Values of volume per atom and density are given for 16 crystals of space group P2_1/c. They were obtained from PBEsol calculations run in the unnamed plane-wave code. The mean atomic mass is not a calculated result. It follows from the chemical formula.

```
crystal    mean atomic mass (u)  volume per atom (Å³)  density (g/cm³)
SiO2                       20.0                 13.02             2.55
La2YScO6                   50.8                 14.00             6.02
AlWO4                      45.8                 10.11             7.52
GeO2                       34.9                 14.18             4.08
ZrS2                       51.8                 19.87             4.33
LaAs2                      96.3                 24.20             6.60
RuPSe                      70.3                 16.04             7.28
TaInSe2S2                  86.3                 21.14             6.78
FeAsSe                     69.9                 15.26             7.61
OsAsS                      99.1                 16.15            10.19
RuAsS                      69.4                 15.91             7.24
FeSbTe                    101.7                 19.75             8.55
WO2                        71.9                  9.86            12.12
CO2                        14.7                  7.42             3.28
Sb2Se5                     91.2                 28.66             5.28
Ca4GeN4                    32.1                 15.12             3.53
```

Extremes of volume per atom: maximum 28.66 Å³ (Sb2Se5), minimum 7.42 Å³ (CO2). Crystals with a larger volume per atom tend to have a higher mean atomic mass. Counter to this, Ca4GeN4 combines a larger volume per atom than WO2 (15.12 Å³ against 9.86 Å³) with a lower mean atomic mass (32.1 u against 71.9 u). The tendency also fails for ZrS2 relative to RuPSe. With a larger volume per atom (19.87 Å³ against 16.04 Å³), ZrS2 has a mean atomic mass of 51.8 u, which is lower than the 70.3 u of RuPSe.